# Calculated minimum direct gaps of crystals of four elements

Using VASP with SCAN, the minimum direct gaps were computed for 10 crystals of four elements. The table below summarises the results. The structures used here had previously been relaxed with PBEsol. No calculation was needed for the mean atomic mass, which was derived from the formula of each crystal.

```
crystal      structure  mean atomic mass (u)  minimum direct gap (eV)
ZnGeSeC     I2_12_12_1                    57                    1.023
MgCdSn2O6       Pmn2_1                    47                    2.140
BaTi2PbO6       P4/mmm                    54                    2.362
BaSr2Sn3O9      P4/mmm                    54                    2.611
Ta2NbSbO10          Cm                    53                    2.666
Cs2TaNbO6         Pmm2                    64                    3.108
KYTi2O6           Amm2                    32                    3.195
TiCdB2O6           R-3                    28                    3.346
KCSN              Pbcm                    24                    4.437
Cs2ZnS2O6         R-3m                    45                    4.924
```

The largest minimum direct gap in the table was that of Cs2ZnS2O6 (4.924 eV), and the smallest was that of ZnGeSeC (1.023 eV). Crystals with a higher mean atomic mass tended to have a smaller minimum direct gap. Compared with MgCdSn2O6, Cs2TaNbO6 had a higher mean atomic mass, 64 u against 47 u, and yet a larger minimum direct gap, 3.108 eV against 2.140 eV, contrary to the tendency.